### Point defects in crystals that contain titanium: calculated distance to the site's neighbours and change in volume per atom

We used UPET with PET-OMat-S to calculate the distance to the site's neighbours and change in volume per atom of 9 point defects in crystals that contain titanium, and the table summarizes what came out.

```
crystal     crystal structure                                             defect  mean distance to neighbours (Å)  change in volume (%)
Ti3Se4                 P6_3/m                          P-doped, cell of 28 atoms                             2.47                 -0.25
Zr2TiPtSi4                 Pm    6.25% As, −2% biaxial strain in the (001) plane                             2.80                  1.19
TiSiC2                    R3m                         Nb-doped, cell of 28 atoms                             2.05                  0.63
BaTiO3                    R3m                                           14.3% In                             2.16                  1.73
ZrTiO4                   Pmma                         Nb-doped, cell of 48 atoms                             2.02                  0.95
TiMoN2                  P-6m2                                             25% Sn                             2.13                  4.12
TiNi                   P2_1/m  12.5% Ag, −1.5% biaxial strain in the (010) plane                             2.72                  2.59
Ti3Al2Cu2                I4mm                                             25% Pt                             2.76                  1.40
TiMoP2                   Imm2                         As-doped, cell of 36 atoms                             2.55                  0.72
```

The distance to the site's neighbours does not follow the change in volume per atom in any evident way here. At one end of the range sits Zr2TiPtSi4 with 6.25% As, whose distance to the site's neighbours is 2.80 Å, and at the other end sits Nb-doped ZrTiO4, with 2.02 Å.